# Table of density and mean nearest-neighbour distance for crystals of space group Cmcm

Calculated quantities: density and mean nearest-neighbour distance. Set: 17 crystals of space group Cmcm. Method: SevenNet-l3i5. Program: SevenNet.

```
crystal	density (g/cm³)	mean nearest-neighbour distance (Å)
ZrCoH3	6.37	1.7493
MnSeO4	3.93	1.7501
CdSeO4	4.62	1.7751
V3N5	4.33	1.8341
WMoO6	5.34	1.8488
LiCuO	3.66	1.8639
MgTi2O5	3.55	1.9032
Fe4O5	5.36	2.0276
SrMgTeO	4.50	2.4061
Fe2Ni	8.14	2.4766
SrCdTeO	5.79	2.5233
Ti2Pd3	8.71	2.6455
CaSi	2.38	2.7695
Pd2Pt	14.58	2.7753
SrSi	3.45	2.8779
BaSi	4.30	2.9575
K2AgAs	3.51	3.0028
```

Sorting the entries by mean nearest-neighbour distance does not produce any recognizable order in density. The mean nearest-neighbour distance is almost equal for CaSi (2.7695 Å) and Pd2Pt (2.7753 Å). The density, however, differs clearly: 2.38 g/cm³ against 14.58 g/cm³. The density rises step by step along CaSi 2.38 g/cm³, SrSi 3.45 g/cm³, BaSi 4.30 g/cm³, where only one element changes, each time to the element below it in the same group. Density ranges from 2.38 g/cm³ for CaSi to 14.58 g/cm³ for Pd2Pt.